Crystals that contain molybdenum, mean nearest-neighbour distance, c-axis phonon-limited resistivity at 300 K, density of states near the Fermi level and electron mean free path at 300 K

The table below lists 10 crystals that contain molybdenum with their mean nearest-neighbour distance, c-axis phonon-limited resistivity at 300 K, density of states near the Fermi level and electron mean free path at 300 K. All values were calculated with r2SCAN in the unnamed plane-wave code.

| crystal | mean nearest-neighbour distance (Å) | c-axis phonon-limited resistivity at 300 K (μΩ cm) | DOS within 0.2 eV of the Fermi level (states/eV per atom) | electron mean free path at 300 K (nm) |
|---|---|---|---|---|
| Mo2P3 (P-6m2) | 2.323 | 351.81 | 0.196 | 12.5 |
| TiMo2N (P4/nmm) | 2.202 | 71.41 | 0.574 | 5.0 |
| TaAlMoC (P6_3mc) | 2.292 | 55.22 | 0.392 | 7.0 |
| TiMoSi4 (P4/mmm) | 2.616 | 31.68 | 0.309 | 8.1 |
| ZrMoC2 (P-6m2) | 2.220 | 22.04 | 0.149 | 11.7 |
| Mo2AsN (P-6m2) | 2.295 | 20.61 | 0.519 | 3.7 |
| TiMo2 (CdI2 type) | 2.693 | 15.88 | 0.994 | 4.8 |
| TaWMoAs3 (R3) | 2.567 | 14.37 | 0.570 | 5.7 |
| Mo2AsP (P-6m2) | 2.479 | 10.60 | 0.414 | 8.9 |
| MoP (WC type) | 2.453 | 9.10 | 0.372 | 10.7 |

On the whole, a longer electron mean free path at 300 K tends to come with a lower density of states near the Fermi level. An exception: TiMo2N has an electron mean free path at 300 K of 5.0 nm and Mo2AsN one of 3.7 nm, so the electron mean free path at 300 K of TiMo2N is longer. Even so, the density of states near the Fermi level of TiMo2N (0.574 states/eV per atom) is higher than that of Mo2AsN (0.519 states/eV per atom).

Mo2P3 has the longest electron mean free path at 300 K of all entries (12.5 nm), while Mo2AsN has the shortest (3.7 nm). Splitting the table helps here: the 3 crystals that contain phosphorus have an average electron mean free path at 300 K of 10.7 nm, the other crystals one of 6.6 nm.